Calculated bulk modulus, Grüneisen parameter, volume per atom and formation energy for crystals that contain silver

Values of bulk modulus, Grüneisen parameter, volume per atom and formation energy for 13 crystals that contain silver are given below. They were computed with VASP 6.6.1 using PBEsol.

| crystal | bulk modulus (GPa) | Grüneisen parameter at 300 K | volume per atom (Å³) | formation energy (eV/atom) |
|---|---|---|---|---|
| Mg4NiAg3Sb4 (P-43m) | 72 | 1.773 | 21.35 | -0.30 |
| AlAg3 (Cu3Au type) | 119 | 2.517 | 16.21 | -0.08 |
| Y2TlAg (Heusler) | 70 | 1.642 | 24.67 | -0.42 |
| Y3AgIr2 (P-3m1) | 120 | 1.801 | 20.30 | -0.67 |
| Mg2AgRh (Heusler) | 100 | 1.883 | 15.89 | -0.34 |
| Cs2InAgCl6 (Fm-3m) | 33 | 1.780 | 27.98 | -1.44 |
| Mg4Ag4Bi3Sb (P-43m) | 61 | 1.829 | 23.86 | -0.17 |
| Mg4Ag3AuSb4 (P-43m) | 70 | 1.844 | 22.52 | -0.30 |
| ScInAg2 (Heusler) | 100 | 2.169 | 18.62 | -0.36 |
| MgScAg2 (Heusler) | 83 | 1.842 | 18.42 | -0.30 |
| BaAgAs (P6_3/mmc) | 52 | 1.479 | 26.70 | -0.81 |
| ZnAg2SnS4 (I-42m) | 66 | 0.472 | 22.24 | -0.38 |
| MgAgBi (half-Heusler) | 60 | 1.807 | 24.33 | -0.15 |

Of all entries, AlAg3 has the largest Grüneisen parameter, at 2.517, and ZnAg2SnS4 the smallest, at 0.472. Grüneisen parameter and volume per atom tend to move in opposite directions across the table. Cs2InAgCl6 departs from the tendency relative to ZnAg2SnS4: Grüneisen parameter 1.780 against 0.472, volume per atom 27.98 Å³ against 22.24 Å³. Its volume per atom is thus larger although its Grüneisen parameter is larger. Mg4NiAg3Sb4 and Cs2InAgCl6 have nearly the same Grüneisen parameter (1.773 and 1.780) but clearly different volume per atom (21.35 Å³ and 27.98 Å³).